Calculations with LDA in VASP 6.6.1 were carried out for 18 crystals of four elements, and the resulting densities of states near the Fermi level are collected below. All calculations were performed on structures relaxed with r2SCAN. Unlike the other values, the mean atomic mass was not calculated but taken from the formula.

| crystal | structure | DOS within 0.2 eV of the Fermi level (states/eV per atom) | mean atomic mass (u) |
|---|---|---|---|
| TaMoSiC | R3m | 0.812 | 79.25 |
| TaNbSiC | R3m | 0.666 | 78.49 |
| AlB3As2P2 | R3m | 0.145 | 33.90 |
| KScNb2O6 | I-42m | 0.604 | 36.59 |
| ZrHfCo4Si4 | C2/m | 0.542 | 61.78 |
| Mg2GeSnSe6 | R3 | 0.128 | 71.38 |
| Hf2TiCN2 | Imm2 | 0.321 | 74.15 |
| CoNiSiGe | Pmc2_1 | 0.334 | 54.59 |
| TaNb2CN2 | I4mm | 0.435 | 67.80 |
| TiAl2CoNi2 | Amm2 | 0.628 | 46.36 |
| Cd4SnTe2S3 | I4mm | 0.186 | 91.97 |
| LuNi2B2C | I4/mmm | 0.514 | 54.33 |
| TiTa2NbGe4 | I-4m2 | 0.690 | 99.15 |
| Mg2TiGeSe6 | R3 | 0.158 | 64.29 |
| ZrNb3CN3 | Amm2 | 0.313 | 53.00 |
| ZrTa3Si3Ge | Pm | 0.548 | 98.87 |
| TiNb4CN4 | R3m | 0.444 | 48.75 |
| HgPbSeS | P4/mmm | 0.312 | 129.71 |

The highest density of states near the Fermi level in the table is found for TaMoSiC (0.812 states/eV per atom), the lowest for Mg2GeSnSe6 (0.128 states/eV per atom). No consistent tendency linking the mean atomic mass to the density of states near the Fermi level is observed in the table. The 3 crystals that contain selenium have a mean density of states near the Fermi level of 0.199 states/eV per atom, the others one of 0.479 states/eV per atom.

Calculations of this kind do not show whether all of these crystals can be made, and some of them exist only on paper.